Computed minimum direct gaps for a set of crystals that contain zinc

The following table summarises calculated minimum direct gaps for 16 crystals that contain zinc, obtained with GLLB-SC in GPAW 26.7.0. The crystal structures were not relaxed with the method used for the properties but, in a preceding step, with r2SCAN. The column for the mean atomic mass requires no calculation, as its values are determined by the chemical formula alone.

```
crystal,structure,mean atomic mass (u),minimum direct gap (eV)
ZnBe2H6,C222,9.94,8.71
Zn2BeSeS2,Imm2,47.14,4.16
MgZn5S6,Pmm2,45.30,3.91
V2ZnO6,C2/m,29.25,3.62
ZnCdSn2O6,R3,51.12,3.20
MgZn3O4,Pm,35.56,2.98
Zn2SeS,Pmn2_1,60.45,2.74
ZnS,NiAs type,48.72,2.36
VZn2N3,Cmc2_1,37.29,2.29
Zn2Cd2SeS3,P3m1,66.34,2.26
ZnCd5SeS5,Cm,72.23,2.18
ZnCdSe2,P-4m2,83.93,1.64
Zn2CdSeS2,P3m1,64.38,1.64
ZnCdTeSe,Pmm2,96.09,1.17
Zn6TeSe3S2,P2,68.41,1.01
Zn2TeS,R3m,72.60,0.88
```

On the whole, the mean atomic mass runs against the minimum direct gap, with crystals of larger minimum direct gap mostly showing a lower mean atomic mass. A counterexample is provided by ZnCdSn2O6, whose minimum direct gap of 3.20 eV is larger than the 2.29 eV of VZn2N3, while its mean atomic mass of 51.12 u is higher than that of VZn2N3, which is 37.29 u. Zn2BeSeS2 and MgZn3O4 also go against the tendency. Although the minimum direct gap of Zn2BeSeS2 is larger (4.16 eV compared with 2.98 eV for MgZn3O4), its mean atomic mass of 47.14 u is higher than the 35.56 u found for MgZn3O4.

Calculations of this kind do not show whether all of these crystals can actually be made, and some of them exist only on paper.